# Crystals that contain phosphorus: Poisson's ratio and minimum optical phonon frequency

I calculated the Poisson's ratio and minimum optical phonon frequency for 11 crystals that contain phosphorus with MACE-MPA-0+D3(BJ), using MACE 0.3.16, and list the results below.

```
crystal     structure  Poisson's ratio  min. optical phonon at Γ (cm⁻¹)
ZnSnSbP    I2_12_12_1             0.36                            50.06
In3AsPN            Cm             0.35                            58.90
NaSbP2Se6          C2             0.34                            15.21
GaB3PN3          Pmm2             0.33                            43.97
In3AsP2        P6_3mc             0.33                            29.06
ZrTiP2Cl2          Pm             0.29                            83.21
AlB3PN3            Cm             0.29                            89.21
Ga2AsP            R3m             0.28                            72.37
P8TeSe11           P1             0.28                            20.15
GaB3PN3            Cm             0.27                            71.11
BaHfP2O8        P-3m1             0.26                           −65.70
```

Of all entries, AlB3PN3 shows the highest minimum optical phonon frequency (89.21 cm⁻¹) and BaHfP2O8 the lowest (−65.70 cm⁻¹). There is no evident tendency linking minimum optical phonon frequency and Poisson's ratio among these entries.

The phonon table uses negative numbers for imaginary frequencies. I read any such value as a sign that this form of the structure is not stable.